For 10 point defects in crystals that contain nitrogen, we worked out the density of states near the Fermi level, substitution energy, distance to the site's neighbours and change in volume per atom. The method was PBEsol, and the program was the unnamed code. The table shows the values.

```
crystal	crystal structure	defect	DOS within 0.4 eV of the Fermi level (states/eV per atom)	substitution energy (eV)	mean distance to neighbours (Å)	change in volume (%)
Ga2AsN	R3m	Sn-doped, cell of 28 atoms	0.15	0.27	2.5665	6.1
HfTi3N4	Cmmm	Bi-doped, cell of 32 atoms	0.41	8.49	2.3295	4.4
TaNb5N6	Cm	Bi-doped, cell of 36 atoms	0.25	6.42	2.4033	2.6
Nb4WCN4	P3m1	P-doped, cell of 40 atoms	0.21	0.73	2.3329	2.1
Y4HfN5	I4/m	B-doped, cell of 30 atoms	0.14	4.21	2.4235	1.8
TiN	I4/mmm	S-doped, +0.75% biaxial strain in the (001) plane, cell of 32 atoms	0.41	2.88	2.3022	1.7
MoN	P6_3/mmc	Nb-doped, −0.8% biaxial strain in the (0001) plane, cell of 32 atoms	0.38	-1.56	2.1413	0.2
Hf5N4	R-3m	O-doped, cell of 36 atoms	0.43	-0.93	2.3202	0.1
TaN	WC type	V-doped, cell of 36 atoms	0.07	0.21	2.1860	-1.0
ZrHfTiN3	P3m1	Mo-doped, cell of 24 atoms	0.37	2.95	2.2375	-1.2
```

The largest change in volume per atom belongs to Sn-doped Ga2AsN, with 6.1 %. The smallest change in volume per atom belongs to Mo-doped ZrHfTiN3, with -1.2 %. There is a trend in the table. Crystals with a larger change in volume per atom tend to have a larger distance to the site's neighbours. Bi-doped HfTi3N4 does not fit the trend when compared with B-doped Y4HfN5. It has the larger change in volume per atom of the two (4.4 % and 1.8 %). However, its distance to the site's neighbours is smaller (2.3295 Å and 2.4235 Å). The defects carry no charge. Their energies count atoms as exchanged with the pure elements.